## Crystals that contain calcium and their densities

This page gathers densities for 9 crystals that contain calcium. None of these numbers are measured. They come from PBEsol calculations run in VASP 6.6.1. Unlike the other columns, the mean atomic mass is taken from the formula and not from the calculations.

| crystal | density (g/cm³) | mean atomic mass (u) |
|---|---|---|
| CaH2 (fluorite) | 1.81 | 14 |
| CaH12Cl2O6 (P321) | 1.81 | 10 |
| CaVO3 (Cmcm) | 2.80 | 28 |
| CaCu2SnSe4 (I-4) | 4.92 | 75 |
| CaTeO4 (I4_1/a) | 4.94 | 39 |
| CaZn2CdO4 (P3m1) | 5.07 | 43 |
| BaCaTi2O6 (Cmcm) | 5.14 | 37 |
| Ca2RuBiO6 (Fm-3m) | 5.69 | 49 |
| CaCo2AsP (I4mm) | 5.96 | 53 |

- On the whole, a higher mean atomic mass goes with a higher density in this table. Expect some exceptions.
- The tendency does not hold for CaCu2SnSe4 and BaCaTi2O6. The mean atomic mass of CaCu2SnSe4 is 75 u and that of BaCaTi2O6 is 37 u, but the density of CaCu2SnSe4 (4.92 g/cm³) is lower than that of BaCaTi2O6 (5.14 g/cm³).
- Although CaCu2SnSe4 has the heavier atoms, it is the less dense of the two. Its volume per atom of 25.4 Å³, against 11.9 Å³ for BaCaTi2O6, more than makes up for the extra mass.